## Calculated densities of states near the Fermi level of crystals that contain zinc

For 13 crystals that contain zinc I ran PW91 calculations in FLEUR MaX-R8.1. The table shows the resulting densities of states near the Fermi level. For the structures I used PBE relaxations done in advance, with a different method from the one used here. I didn't compute the mean atomic mass. It is simply worked out from the formula.

```
crystal             mean atomic mass (u)  DOS within 0.2 eV of the Fermi level (states/eV per atom)
Zn4FeCu (P6/mmm)                   63.49                                                       0.53
ZnIr3N (Pm-3m)                    131.21                                                       0.77
MnZnO2 (I4_1/amd)                  38.08                                                       0.08
Zn2Sb (P4/nmm)                     84.17                                                       0.44
Zn4NiCu (P6/mmm)                   63.96                                                       0.28
Mg2Zn (P-6m2)                      38.00                                                       0.37
MgZn2Hg2O5 (C2/m)                  63.62                                                       0.10
Zn4CuRu (P6/mmm)                   71.02                                                       0.43
Mn3ZnC (Pm-3m)                     48.44                                                       0.65
ZrZnP (P-62m)                      62.53                                                       0.57
ZnCu2 (I4/mmm)                     64.16                                                       0.28
ZnAlNi6C2 (P4/mmm)                 46.85                                                       0.54
Zn4Bi2S (P4/mmm)                  101.65                                                       0.39
```

I can't see any clear relation between the mean atomic mass and the density of states near the Fermi level in this table.